# Calculated elastic constant C11, elastic constant C33 and elastic constant C13 for crystals that contain cadmium

Calculated elastic constant C11, elastic constant C33 and elastic constant C13 for 8 crystals that contain cadmium are tabulated here. Method: PET-OMat-S, program: UPET 0.3.1. Unlike the other columns, the mean atomic mass needs no calculation: the formula fixes it.

<table>
<tr><th>crystal</th><th>C11 (GPa)</th><th>mean atomic mass (u)</th><th>C33 (GPa)</th><th>C13 (GPa)</th></tr>
<tr><td>CaMgCdS3 (P-62m)</td><td>101.9</td><td>45</td><td>121.7</td><td>16.2</td></tr>
<tr><td>CdCuS2 (P-4m2)</td><td>94.0</td><td>60</td><td>70.1</td><td>60.2</td></tr>
<tr><td>MnBe3CdAu3 (R3)</td><td>116.5</td><td>98</td><td>197.2</td><td>74.8</td></tr>
<tr><td>Cd3CoAgRu3 (P4mm)</td><td>149.1</td><td>101</td><td>138.7</td><td>81.3</td></tr>
<tr><td>MgZnCd2Se4 (I-4)</td><td>61.8</td><td>79</td><td>61.9</td><td>39.1</td></tr>
<tr><td>Mg4CdCoO6 (P-3m1)</td><td>266.0</td><td>30</td><td>289.6</td><td>74.4</td></tr>
<tr><td>Be4CdSe3S2 (I-4m2)</td><td>135.0</td><td>45</td><td>123.2</td><td>51.7</td></tr>
<tr><td>ZnCd2SeS2 (P3m1)</td><td>79.9</td><td>72</td><td>98.8</td><td>34.8</td></tr>
</table>

- As a rule, though not without exceptions, a crystal with a higher elastic constant C11 also has a higher elastic constant C33.
- The comparison between CdCuS2 and ZnCd2SeS2 breaks the pattern. The elastic constant C11 is 94.0 GPa for CdCuS2 and 79.9 GPa for ZnCd2SeS2, but the elastic constant C33 of CdCuS2, 70.1 GPa, is lower than the 98.8 GPa found for ZnCd2SeS2.
- Of all entries, Mg4CdCoO6 has the highest elastic constant C11 at 266.0 GPa, while MgZnCd2Se4 has the lowest at 61.8 GPa.